I ran optB86b-vdW calculations in VASP 6.6.1 for 9 crystals that contain bismuth, and the table gives their minimum direct gaps. The geometries come from a prior relaxation carried out with rVV10. Unlike the other columns, the mean atomic mass follows from the formula alone and needs no calculation.

```
crystal            minimum direct gap (eV)  mean atomic mass (u)
Sr2NbBiO6 (Pmm2)                       2.2                 57.31
GeBi3SbS7 (P3m1)                       0.6                 87.15
NbSn2BiO6 (Pmm2)                       1.8                 63.53
Ba2NbBiO6 (Pmm2)                       2.3                 67.25
GeBiSb3S7 (P3m1)                       0.5                 72.61
BiTeS2 (C2)                            0.6                100.17
GeBiSb3Te7 (P3m1)                      0.2                128.34
GeBiSbS4 (R3m)                         0.2                 75.94
Ca2NbBiO6 (Pmm2)                       2.0                 47.80
```

- Along Ca2NbBiO6 2.0 eV, Sr2NbBiO6 2.2 eV, Ba2NbBiO6 2.3 eV, where one element moves down its group, the minimum direct gap rises step by step.
- Crystals with a higher mean atomic mass mostly have a smaller minimum direct gap.
- Against this trend, Ba2NbBiO6 has a minimum direct gap of 2.3 eV, which is larger than the 2.0 eV of Ca2NbBiO6, although its mean atomic mass of 67.25 u is higher than the 47.80 u of Ca2NbBiO6.
- The mean minimum direct gap is 2.1 eV for the 4 crystals that contain niobium and 0.4 eV for all other crystals in the table.